## Crystals that contain bismuth: densities of states near the Fermi level

For 8 crystals that contain bismuth, I computed the densities of states near the Fermi level with GPAW 26.7.0 at the MS2 level, and the results are collected in the following table. Before these calculations, I relaxed the crystal structures with PBE. The mean atomic mass is fixed by the formula of each crystal and is therefore not a calculated result.

| crystal | mean atomic mass (u) | DOS within 0.2 eV of the Fermi level (states/eV per atom) |
|---|---|---|
| GaBi (P4/nmm) | 139.4 | 0.31 |
| InBi (P4/nmm) | 161.9 | 0.28 |
| Ga2InBi3 (P3m1) | 146.9 | 0.13 |
| LaBi (rock salt) | 173.9 | 0.15 |
| BiS (rock salt) | 120.5 | 0.74 |
| SnPbBi2 (P3m1) | 186.0 | 0.30 |
| Cu3Ag3Bi2 (Pmm2) | 116.5 | 0.38 |
| Au3Bi (Pmmn) | 200.0 | 0.44 |

The density of states near the Fermi level does not follow the mean atomic mass in any evident way here. The density of states near the Fermi level is highest for BiS and lowest for Ga2InBi3, with values of 0.74 states/eV per atom and 0.13 states/eV per atom.